A look at lattice parameter c and volume per atom in crystals of the WC type

Here are 11 crystals of the WC type, with their lattice parameter c and volume per atom as calculated with rSCAN using GPAW.

<table>
<tr><th>crystal</th><th>c (Å)</th><th>volume per atom (Å³)</th></tr>
<tr><td>PbBi</td><td>6.0394</td><td>31.397</td></tr>
<tr><td>SnSb</td><td>5.6495</td><td>27.223</td></tr>
<tr><td>TaAs</td><td>3.4510</td><td>17.349</td></tr>
<tr><td>NbP</td><td>3.3205</td><td>15.935</td></tr>
<tr><td>TaP</td><td>3.3151</td><td>15.778</td></tr>
<tr><td>MoP</td><td>3.1791</td><td>14.407</td></tr>
<tr><td>RuSi</td><td>3.5821</td><td>13.281</td></tr>
<tr><td>CuRu</td><td>4.3299</td><td>12.833</td></tr>
<tr><td>NbC</td><td>2.8556</td><td>11.492</td></tr>
<tr><td>WN</td><td>2.8903</td><td>10.148</td></tr>
<tr><td>CrC</td><td>2.6033</td><td>8.158</td></tr>
</table>

As a rule, volume per atom and lattice parameter c rise together in this table. NbP and CuRu go against this tendency. NbP has the larger volume per atom (15.935 Å³ against 12.833 Å³), yet its lattice parameter c is smaller than that of CuRu: 3.3205 Å compared with 4.3299 Å.